### Crystals of three elements: Young's modulus and transverse speed of sound

We calculated the Young's modulus and transverse speed of sound of 17 crystals of three elements with PET-OMAD-S, using UPET 0.3.1, and the results are listed below.

| crystal | structure | Young's modulus (GPa) | transverse speed of sound (km/s) |
|---|---|---|---|
| B6AsP5 | Cm | 300.14 | 6.092 |
| Sc3ZrN4 | Pm-3m | 405.86 | 5.769 |
| Sc4InN5 | C2/m | 319.64 | 4.957 |
| Ti3InN4 | Pm-3m | 347.20 | 4.624 |
| ZrTi3Si4 | Pm | 232.04 | 4.444 |
| Ni3IrSi8 | Pm-3m | 152.93 | 3.070 |
| K7NaS4 | P-43m | 25.32 | 2.290 |
| Ta5NbRu6 | C2/m | 200.96 | 2.267 |
| Zn3CdO4 | P3m1 | 86.27 | 2.266 |
| In4SeS5 | C2 | 63.35 | 2.129 |
| GaInS3 | Cc | 41.80 | 2.086 |
| La4P3Se | Pm-3m | 57.00 | 1.944 |
| CdBi2S4 | I-42d | 52.63 | 1.810 |
| GaInTe2 | P4/mmm | 50.23 | 1.666 |
| Hg4TeS3 | P-43m | 38.53 | 1.345 |
| HfSnS4 | I-4 | 18.31 | 1.319 |
| Ge7Pb3C2 | Cm | 26.54 | 1.150 |

Sc3ZrN4 comes out on top in Young's modulus, at 405.86 GPa, while HfSnS4 sits at the bottom with 18.31 GPa. On the whole, a higher Young's modulus goes with a higher transverse speed of sound in this table. Expect some exceptions.

Compare La4P3Se with K7NaS4: La4P3Se has a higher Young's modulus (57.00 GPa versus 25.32 GPa), and still its transverse speed of sound of 1.944 km/s is lower than the 2.290 km/s of K7NaS4. Averaged over the 3 crystals that contain nitrogen, the Young's modulus is 357.57 GPa, compared with 96.15 GPa for the rest.